## Minimum direct gaps of crystals that contain arsenic from calculation

Below are 7 crystals that contain arsenic. Their minimum direct gaps come from PBEsol calculations carried out in Elk. Before these calculations, the crystal structures had been relaxed with HSE06. The mean atomic mass was obtained from the chemical formula rather than from the calculations.

```
crystal    structure  mean atomic mass (u)  minimum direct gap (eV)
NaAsSe2          R3m                    64                     1.23
LiAsSe2          R3m                    60                     1.22
GaBAsP           R3m                    47                     1.15
MgSiAs2        I-42d                    51                     1.12
Cu3As      ReO3 type                    66                     0.87
GaAs        wurtzite                    72                     0.37
GaAs     zinc blende                    72                     0.33
```

Among these crystals, GaAs (zinc blende) has the smallest minimum direct gap, 0.33 eV, while that of NaAsSe2 is largest, 1.23 eV. A higher mean atomic mass tends to go with a smaller minimum direct gap in this table. For NaAsSe2 and GaBAsP, the mean atomic mass is 64 u and 47 u, and the minimum direct gap is 1.23 eV and 1.15 eV. Here the crystal with the higher mean atomic mass has the larger minimum direct gap, against the tendency. The 3 crystals that contain gallium have a mean minimum direct gap of 0.62 eV, the others one of 1.11 eV.